For 9 films that contain magnesium, the minimum direct gap and electron affinity listed here were obtained from calculations with HSE06@PBE, carried out in GPAW. Before these calculations, the structures were relaxed with a different method, PBEsol.

```
crystal,crystal structure,film,minimum direct gap (eV),electron affinity (eV)
MgCd2AsP(11-20),P3m1,6.3 Å,0.584,4.749
MgZn3O4(010),Cm,4.9 Å,3.635,3.649
MgZnTe2(11-20),R3m,6.6 Å,2.767,3.341
Mg2SeS(11-20),R-3m,7.5 Å,2.478,3.285
Mg3Se2S(010),Cmc2_1,7.2 Å,3.844,3.135
Mg2CdO3(010),Immm,8.9 Å,3.361,2.847
Mg3Zn2O5(010),Immm,8.5 Å,4.202,2.325
Mg2OsH6(111),Fm-3m,15.3 Å,4.558,1.420
CaMgO4(001),P2_1/c,7.7 Å,4.997,1.101
```

Taken as a whole, the table shows a smaller minimum direct gap for crystals whose electron affinity is larger. An exception is found in MgZn3O4(010) and Mg2SeS(11-20). The electron affinity of MgZn3O4(010) is larger (3.649 eV against 3.285 eV), but its minimum direct gap, at 3.635 eV, is larger than that of Mg2SeS(11-20), at 2.478 eV. The values of electron affinity lie between 1.101 eV, found for CaMgO4(001), and 4.749 eV, found for MgCd2AsP(11-20).